**Calculated density of states near the Fermi level and net spin moment per atom across crystals that contain oxygen**

The values of density of states near the Fermi level and net spin moment per atom in the table come from WC calculations in SIESTA on 6 crystals that contain oxygen. The crystal structures stem from an earlier LDA relaxation.

| crystal | DOS within 0.2 eV of the Fermi level (states/eV per atom) | net moment per atom (μB) |
|---|---|---|
| BaSrRu2O6 (Imm2) | 0.515 | 0.3 |
| La2TiMnO6 (Fm-3m) | 0.283 | 0.1 |
| VAuC2O6 (R-3) | 0.512 | 0.2 |
| AuRuC2O6 (R-3) | 0.515 | 0.1 |
| La2TiVO6 (Fm-3m) | 0.403 | 0.2 |
| La2MnRuO6 (Fm-3m) | 0.287 | 0.4 |

The density of states near the Fermi level does not follow the net spin moment per atom in any clear way here. For the 3 crystals that contain ruthenium, the mean net spin moment per atom is 0.3 μB, while the remaining crystals average 0.2 μB.